**Calculated mean nearest-neighbour distance, Debye temperature and longitudinal speed of sound across crystals of two elements**

Below are 13 crystals of two elements. For each one the table gives the mean nearest-neighbour distance, Debye temperature and longitudinal speed of sound, as calculated with r2SCAN in the unnamed code.

| crystal | mean nearest-neighbour distance (Å) | elastic Debye temperature (K) | longitudinal speed of sound (km/s) |
|---|---|---|---|
| Si7C (Pmm2) | 2.138 | 716 | 9.27 |
| NbP (I4_1md) | 2.540 | 554 | 7.36 |
| Nb3S4 (P6_3/m) | 2.479 | 408 | 5.79 |
| HfNi2 (cubic Laves) | 2.567 | 389 | 5.13 |
| ZnO (P4_2/mnm) | 1.939 | 365 | 5.79 |
| GaAs (wurtzite) | 2.451 | 348 | 5.06 |
| Sc2Ge (P6_3/mmc) | 2.827 | 340 | 5.36 |
| Sc2Se3 (Immm) | 2.687 | 319 | 4.72 |
| PdGe (Pnma) | 2.495 | 314 | 4.73 |
| K2O (antifluorite) | 2.756 | 296 | 4.64 |
| MgAg (CsCl type) | 2.862 | 287 | 4.29 |
| ZrAg (P4/mmm) | 3.005 | 221 | 4.11 |
| YMg (P-6m2) | 3.334 | 186 | 3.82 |

Of all entries, Si7C has the highest longitudinal speed of sound at 9.27 km/s, and YMg has the lowest longitudinal speed of sound at 3.82 km/s. On the whole, longitudinal speed of sound and Debye temperature go together here: where the longitudinal speed of sound is higher, the Debye temperature is usually higher too. Counterexample: ZnO, longitudinal speed of sound 5.79 km/s, Debye temperature 365 K, against HfNi2, longitudinal speed of sound 5.13 km/s, Debye temperature 389 K. The longitudinal speed of sound is higher for ZnO, the Debye temperature lower.